For 17 nitrogen-doped crystals, change in volume per atom, substitution energy and gap between filled and empty levels were calculated with r2SCAN using the unnamed plane-wave code. The results are tabulated below.

| crystal | crystal structure | defect | change in volume (%) | substitution energy (eV) | gap between filled and empty levels (eV) |
|---|---|---|---|---|---|
| Ag2O | Pn-3m | N-doped, cell of 24 atoms | -1.0 | 3.19 | 0.000 |
| SiGeO4 | Cmmm | N-doped, cell of 24 atoms | 1.0 | 4.47 | 1.521 |
| AgSbS | Pnma | N-doped, cell of 24 atoms | -3.8 | 2.84 | 0.000 |
| InGaZnO4 | R3m | N-doped, cell of 28 atoms | 0.6 | 5.34 | 0.000 |
| GeO2 | P4_2/mnm | N-doped, cell of 24 atoms | 1.0 | 4.36 | 1.672 |
| Ta2O5 | Cmmm | N-doped, cell of 28 atoms | 0.6 | 4.70 | 1.690 |
| Na4SeSO8 | F222 | N-doped, cell of 28 atoms | 1.3 | 4.80 | 1.658 |
| SiGe | P-6m2 | N-doped, +0.8% biaxial strain in the (0001) plane, cell of 36 atoms | 0.1 | 1.90 | 0.000 |
| SiO2 | P4_2/mnm | N-doped, cell of 24 atoms | 0.9 | 4.70 | 1.643 |
| Cu2GeSe2S | Cmc2_1 | N-doped, cell of 36 atoms | -3.0 | 1.41 | 0.000 |
| Ca4P2O | I4/mmm | N-doped, cell of 35 atoms | 0.7 | 5.20 | 0.000 |
| Mg2SiO4 | P-3m1 | N-doped, cell of 42 atoms | 0.7 | 6.13 | 0.000 |
| ZnO | wurtzite | N-doped, cell of 36 atoms | 0.0 | 4.79 | 0.000 |
| MgZn2O3 | Pmm2 | N-doped, cell of 48 atoms | 0.4 | 5.33 | 0.859 |
| MgZn3O4 | P3m1 | N-doped, cell of 32 atoms | 0.2 | 5.06 | 0.000 |
| HfSi5C6 | Pm | N-doped, cell of 24 atoms | -0.9 | -0.33 | 0.000 |
| Ti3O | P-31c | N-doped, cell of 48 atoms | 0.1 | 1.76 | 0.000 |

The change in volume per atom is largest for N-doped Na4SeSO8, at 1.3 %, and smallest for N-doped AgSbS, at -3.8 %. The gap between filled and empty levels and the change in volume per atom largely follow each other: a larger gap between filled and empty levels usually comes with a larger change in volume per atom. Against this tendency, N-doped Ta2O5 has a larger gap between filled and empty levels than N-doped SiGeO4 (1.690 eV against 1.521 eV) and still a smaller change in volume per atom (0.6 % against 1.0 %). Separating the 13 crystals that contain oxygen gives a mean change in volume per atom of 0.5 % for them and -1.9 % for the rest. Only neutral defects are considered. Atoms are exchanged with the pure elements.